For 18 crystals of space group R-3m I calculated the formation energy, density and volume per atom with r2SCAN in VASP. The results are in the table that follows. The mean atomic mass in the table is not a calculated result. It follows directly from the chemical formula. Calculations of this kind cannot tell me whether every crystal here can be made, and some are known only on paper.

```
crystal    mean atomic mass (u)  formation energy (eV/atom)  density (g/cm³)  volume per atom (Å³)
Cu2H3ClO3                    24                       −0.87             3.75                 10.50
Al2AsCNO                     28                       −0.71             4.16                 11.38
InP3                         52                       −0.14             4.23                 20.39
Ti2SiN                       34                       −1.20             4.56                 12.55
MgCoO2                       29                       −2.08             5.12                  9.35
CaPd4O8                      46                       −0.88             5.37                 14.14
GaInP2                       62                       −0.04             5.47                 18.71
Sn5Se3S2                     89                       −0.41             5.72                 25.97
Sb3As                       110                        0.01             6.19                 29.53
Zr3N4                        47                       −1.81             6.34                 12.34
K2Pb3Bi                     151                       −0.32             7.07                 35.56
AgBiO2                       87                       −0.69             7.87                 18.40
Y4InAgHg2                   122                       −0.55             8.00                 25.40
CuSn                         91                        0.21             8.12                 18.63
Nb2CrMo3                     88                        0.13             8.93                 16.28
HfSnO4                       60                       −2.73             9.27                 10.79
AlAu                        112                       −0.29            11.08                 16.78
AuPt                        196                        0.03            19.92                 16.34
```

In general, a larger volume per atom goes with a higher mean atomic mass in this set, with some exceptions. One exception is Sn5Se3S2: its volume per atom is larger than that of AuPt (25.97 Å³ against 16.34 Å³), yet its mean atomic mass is lower (89 u against 196 u).

InP3 and Nb2CrMo3 are a second exception: InP3 has the larger volume per atom (20.39 Å³ against 16.28 Å³), yet its mean atomic mass of 52 u is lower than the 88 u of Nb2CrMo3. I find the largest volume per atom for K2Pb3Bi, 35.56 Å³, and the smallest volume per atom for MgCoO2, 9.35 Å³.